This table lists the maximum gap near the Fermi level, substitution energy and maximum atomic spin moment of 7 point defects in crystals that contain strontium. All values were calculated with PBEsol in VASP.

| crystal | crystal structure | defect | max. gap near the Fermi level (eV) | substitution energy (eV) | max. spin moment of an atom (μB) |
|---|---|---|---|---|---|
| SrSO3 | P2_1/m | B-doped, cell of 30 atoms | 4.6 | -0.60 | 0.21 |
| SrHfC3N6 | R3 | Sc-doped, cell of 44 atoms | 3.1 | 1.56 | 0.21 |
| BaSrTi2O6 | I4mm | N-doped, cell of 30 atoms | 1.0 | 5.18 | 0.47 |
| SrO2 | Cmcm | Sc-doped, cell of 48 atoms | 2.1 | -1.06 | 0.51 |
| Sr2CrClO4 | Pbcm | Se-doped, cell of 32 atoms | 0.4 | 2.28 | 0.71 |
| SrCaOsH6 | F-43m | Re-doped, cell of 36 atoms | 1.9 | 2.11 | 0.79 |
| SrTiO3 | I4/mcm | Ru-doped, cell of 40 atoms | 1.0 | 9.54 | 3.20 |

Now compare substitution energy and maximum gap near the Fermi level. Crystals with a higher substitution energy mostly have a smaller maximum gap near the Fermi level. This is a tendency, not a strict rule. Not every pair follows the trend. For Ru-doped SrTiO3 the substitution energy is 9.54 eV and the maximum gap near the Fermi level is 1.0 eV. For Se-doped Sr2CrClO4 they are 2.28 eV and 0.4 eV. So Ru-doped SrTiO3 has the higher substitution energy, but its maximum gap near the Fermi level is larger. Which crystal has the largest maximum gap near the Fermi level? It is B-doped SrSO3, at 4.6 eV. The smallest belongs to Se-doped Sr2CrClO4, at 0.4 eV.

The defect energies refer to exchange of atoms with the pure elements. The defects themselves are neutral.